Below are the calculated heat capacity at 300 K and density of 12 crystals of space group P4/mmm. All values come from LDA calculations in VASP.

| crystal | isobaric heat capacity at 300 K (J/(K·mol of atoms)) | density (g/cm³) |
|---|---|---|
| HfTiH4 | 9.48 | 8.41 |
| TiAlN2 | 17.65 | 4.89 |
| NiIrSi4 | 21.95 | 7.19 |
| Sc2AsP | 22.77 | 4.40 |
| K2HCl | 23.08 | 1.84 |
| Mg4SiGe | 23.13 | 2.66 |
| Ca2TeSe | 24.42 | 4.35 |
| IrRu | 24.50 | 18.01 |
| Ba2SeS | 24.62 | 4.92 |
| SrCaTe2 | 24.75 | 4.86 |
| AuPd | 25.13 | 16.40 |
| CaLa | 25.61 | 4.25 |

A plot of the heat capacity at 300 K against the density would show no clear trend for this set. The density hardly distinguishes TiAlN2 from SrCaTe2, at 4.89 g/cm³ and 4.86 g/cm³. The heat capacity at 300 K, at 17.65 J/(K·mol of atoms) and 24.75 J/(K·mol of atoms), does. Because LDA usually yields volumes slightly below the measured ones, the resulting densities are slightly overestimated.